### Calculated elastic constant C13, volume per atom and Debye temperature of crystals that contain niobium

The table below gives the elastic constant C13, volume per atom and Debye temperature for 10 crystals that contain niobium. All values were obtained from PBEsol calculations carried out in VASP 6.6.1.

```
crystal     structure  C13 (GPa)  volume per atom (Å³)  elastic Debye temperature (K)
Ta2NbRu3       P4/mmm     202.13                15.580                          328.4
TiNbPtRu         P4mm     191.22                15.222                          349.9
NbWSi           P-62m     179.28                15.180                          448.1
NbPdSi          P-62m     162.30                14.856                          474.6
Ta2NbN3           R32     156.18                10.651                          653.7
NbSi3C4         P-4m2     152.79                11.267                          706.6
NbAlC2         P4/mmm     142.07                10.379                          797.1
NbMnO4          I-4m2     120.65                11.895                          473.1
ZrNb3Al2C2       P3m1     108.98                14.896                          574.7
NbAg3Te3Se        R3m      18.53                30.252                          152.8
```

With a Debye temperature of 797.1 K, NbAlC2 stands at the upper end of the range, while NbAg3Te3Se, at 152.8 K, marks the lower end. A larger volume per atom is, for most of the crystals, accompanied by a lower Debye temperature. This trend is not without exceptions. ZrNb3Al2C2 has a larger volume per atom than NbMnO4 (14.896 Å³ against 11.895 Å³), yet its Debye temperature is higher (574.7 K against 473.1 K). Averaged over the 3 crystals that contain carbon, the Debye temperature is 692.8 K, against 411.5 K for the others.